The following table contains the maximum zone-centre phonon frequency without LO shift and refractive index of 16 crystals of space group P-4m2 that contain oxygen. These values were obtained by calculation with PBEsol, run in VASP.

| crystal | max. phonon at Γ, no LO shift (cm⁻¹) | long-wavelength refractive index |
|---|---|---|
| ZrHf3O8 | 668.6 | 2.291 |
| Hf3TiO8 | 705.6 | 2.442 |
| ZrSO | 485.4 | 2.709 |
| Zr3SiO8 | 713.4 | 2.356 |
| ScTaO4 | 682.5 | 2.475 |
| YNbO4 | 647.7 | 2.587 |
| ZrHfGe2O8 | 737.8 | 2.079 |
| Zr3HfO8 | 651.5 | 2.341 |
| ZrHfTi2O8 | 679.9 | 2.347 |
| HfSiO4 | 778.6 | 2.209 |
| LuNbO4 | 655.5 | 2.567 |
| Hf2SiGeO8 | 828.3 | 2.012 |
| ScNbO4 | 658.8 | 2.620 |
| HfSnO4 | 685.2 | 2.292 |
| LuTaO4 | 671.7 | 2.415 |
| YTaO4 | 664.3 | 2.433 |

No crystal in the table exceeded ZrSO in refractive index (2.709), and none fell below Hf2SiGeO8 (2.012). The table showed a tendency for the refractive index to be lower in crystals where the maximum zone-centre phonon frequency without LO shift was higher.

One exception was ScTaO4, whose maximum zone-centre phonon frequency without LO shift of 682.5 cm⁻¹ was higher than the 651.5 cm⁻¹ of Zr3HfO8, while its refractive index, 2.475, was higher than that of Zr3HfO8, 2.341. For the 8 crystals in the table that contain hafnium, the refractive index averaged 2.252. The remaining crystals averaged 2.520.